## Volume per atom and density of crystals that contain boron

This table holds calculated volume per atom and density for 15 crystals that contain boron. The method was PBE, run in VASP. Bear in mind that the mean atomic mass is not a computed value. The formula fixes it.

| crystal | structure | mean atomic mass (u) | volume per atom (Å³) | density (g/cm³) |
|---|---|---|---|---|
| Cr3B4 | P6/mmm | 28 | 15.3 | 3.1 |
| BN | P6_3mc | 12 | 6.0 | 3.5 |
| AlSiB | P-6m2 | 22 | 13.5 | 2.7 |
| In4B2As | I4/mmm | 79 | 24.3 | 5.4 |
| BAs2 | P6/mmm | 54 | 16.6 | 5.4 |
| Nb2B3C | P-4m2 | 38 | 10.2 | 6.3 |
| Al2BN | R-3m | 20 | 11.9 | 2.7 |
| B5P | C2/m | 14 | 8.7 | 2.7 |
| WB3 | Cu3Au type | 54 | 8.7 | 10.3 |
| Si3B | Pmmn | 24 | 16.1 | 2.4 |
| Al5BP6 | P3m1 | 28 | 19.4 | 2.4 |
| Sr2BN | P-3m1 | 50 | 22.0 | 3.8 |
| Al2BAs3 | P3m1 | 48 | 20.4 | 3.9 |
| SrB2Te4 | I422 | 89 | 29.1 | 5.1 |
| Si2B | Pnnm | 22 | 12.3 | 3.0 |

The largest volume per atom belongs to SrB2Te4, with 29.1 Å³. The smallest volume per atom belongs to BN, with 6.0 Å³. On the whole, a crystal with a larger volume per atom also has a higher mean atomic mass. This is a tendency, not a law. Compare Si3B and WB3. Si3B has the larger volume per atom, 16.1 Å³ against 8.7 Å³. But its mean atomic mass, 24 u, is lower than the 54 u of WB3. 3 crystals in the table contain arsenic. Their mean volume per atom is 20.4 Å³. The rest average 14.4 Å³.